Table: distance to the site's neighbours, change in volume per atom and density of states near the Fermi level for point defects in crystals that contain niobium

The table below lists the distance to the site's neighbours, change in volume per atom and density of states near the Fermi level of 12 point defects in crystals that contain niobium, all calculated with r2SCAN+D3(BJ)-ATM in the unnamed plane-wave code.

| crystal | crystal structure | defect | mean distance to neighbours (Å) | change in volume (%) | DOS within 0.4 eV of the Fermi level (states/eV per atom) |
|---|---|---|---|---|---|
| HfNbCN | R3m | 7.69% Zr | 2.28 | 0.1 | 0.31 |
| Nb4P3C | P3m1 | 5.56% S | 2.64 | 0.3 | 0.45 |
| TiNbW2Se4S4 | P-6m2 | 6.25% Sb | 2.78 | 0.5 | 0.45 |
| NbO | Pm-3m | C-doped, cell of 24 atoms | 2.07 | 0.7 | 0.29 |
| Zr3HfNb2N6 | P-6m2 | 8.33% Sn | 2.39 | 0.8 | 0.32 |
| NbMoN2 | Pmm2 | 25% C | 2.20 | 0.9 | 0.23 |
| NbB2 | P6/mmm | Zr-doped, cell of 24 atoms | 2.46 | 1.3 | 0.31 |
| Nb2CN | P-6m2 | Cl-doped, cell of 48 atoms | 2.37 | 1.4 | 0.43 |
| NbRu3 | Cu3Au type | 25% Zr | 2.80 | 1.5 | 1.06 |
| NbS2 | CdI2 type | 12.5% Se | 2.60 | 2.0 | 0.52 |
| Hf3TaNb2N6 | P3m1 | 5.56% S | 2.39 | 2.5 | 0.30 |
| NbMoSe2S2 | P-6m2 | 25% Bi | 2.97 | 4.1 | 0.51 |

On the whole, the distance to the site's neighbours and the density of states near the Fermi level go up together: a larger distance to the site's neighbours tends to come with a higher density of states near the Fermi level. Zr-doped NbB2 and Cl-doped Nb2CN go the other way. Although the distance to the site's neighbours of Zr-doped NbB2 (2.46 Å) is larger than that of Cl-doped Nb2CN (2.37 Å), the density of states near the Fermi level of Zr-doped NbB2 (0.31 states/eV per atom) is lower than that of Cl-doped Nb2CN (0.43 states/eV per atom).

We see this again for TiNbW2Se4S4 with 6.25% Sb compared with NbS2 with 12.5% Se: the distance to the site's neighbours is 2.78 Å for TiNbW2Se4S4 with 6.25% Sb and 2.60 Å for NbS2 with 12.5% Se, so TiNbW2Se4S4 with 6.25% Sb has the larger distance to the site's neighbours, but the density of states near the Fermi level of TiNbW2Se4S4 with 6.25% Sb is lower at 0.45 states/eV per atom versus 0.52 states/eV per atom. The highest density of states near the Fermi level in the table belongs to NbRu3 with 25% Zr (1.06 states/eV per atom), the lowest density of states near the Fermi level to NbMoN2 with 25% C (0.23 states/eV per atom).